### Crystals of space group P4/mmm that contain sulfur: formation energy, volume per atom and density

The table below lists formation energy, volume per atom and density for 10 crystals of space group P4/mmm that contain sulfur, calculated with PBEsol in GPAW.

\begin{tabular}{lrrr}
\hline
crystal & formation energy (eV/atom) & volume per atom (Å³) & density (g/cm³) \\
\hline
WTeS6 & 0.42 & 28.5 & 3.663 \\
KCu4S3 & -0.45 & 16.7 & 4.829 \\
ZnSnSeS & -0.39 & 21.0 & 5.833 \\
BaCaW2S6 & -0.97 & 20.9 & 5.860 \\
BaSnSO2 & -1.69 & 17.7 & 5.996 \\
MgPbSeS & -0.82 & 23.5 & 6.057 \\
In2TeS & -0.31 & 25.6 & 6.321 \\
Ge2Pb2TeSe2S & -0.24 & 25.8 & 7.045 \\
BaHf2W2S6 & -1.11 & 19.7 & 8.092 \\
Hg2SeS & -0.11 & 21.7 & 9.784 \\
\hline
\end{tabular}

A larger volume per atom mostly goes together with a higher formation energy in this table. Against the tendency, BaCaW2S6 shows a larger volume per atom than KCu4S3 (20.9 Å³ against 16.7 Å³) together with a lower formation energy (-0.97 eV/atom against -0.45 eV/atom). Likewise, MgPbSeS has the larger volume per atom when compared with ZnSnSeS, with 23.5 Å³ against 21.0 Å³. Its formation energy is nevertheless lower: -0.82 eV/atom for MgPbSeS and -0.39 eV/atom for ZnSnSeS. Averaged over the 3 crystals that contain tellurium, the volume per atom is 26.6 Å³, against 20.2 Å³ for the remaining crystals. The largest volume per atom in the table is that of WTeS6, at 28.5 Å³, and the smallest is that of KCu4S3, at 16.7 Å³.